The table holds 11 films with (010) faces that contain vanadium. It lists their work function and density of states near the Fermi level. SIESTA was used to compute these with PBE. The structures used here come from a relaxation with PBEsol.

```
crystal         crystal structure                    film  work function (eV)  DOS within 0.2 eV of the Fermi level (states/eV per atom)
NbVS4(010)                   Cmmm                  16.6 Å                5.37                                                      0.612
ScVSi2Ge2(010)               Amm2                   5.4 Å                4.00                                                      0.766
VPt2(010)                    Immm                   9.4 Å                4.43                                                      1.157
Ti2VSi3(010)                    –  12 Å, V at the surface                3.68                                                      0.798
HfTa2V2C5(010)               Immm                   8.8 Å                3.46                                                      0.366
Ti5VC6(010)                  C2/m                   4.5 Å                3.54                                                      0.499
TaVH(010)                      Cm                   8.1 Å                3.11                                                      0.844
TiVO4(010)                     Pc                  13.7 Å                5.33                                                      0.291
VCo2NiSi2(010)             P2_1/m                   3.5 Å                4.36                                                      0.884
Ta4V(010)                    Fmmm                   6.9 Å                4.32                                                      1.311
NbVO4(010)                 P2_1/c                   9.4 Å                5.24                                                      0.401
```

There is no clear trend of the density of states near the Fermi level with the work function in this table. The density of states near the Fermi level ranges from 0.291 states/eV per atom to 1.311 states/eV per atom. The low end is TiVO4(010). The high end is Ta4V(010). A similar work function does not mean a similar density of states near the Fermi level. VCo2NiSi2(010) and Ta4V(010) show this. Their work functions are 4.36 eV and 4.32 eV, their densities of states near the Fermi level 0.884 states/eV per atom and 1.311 states/eV per atom.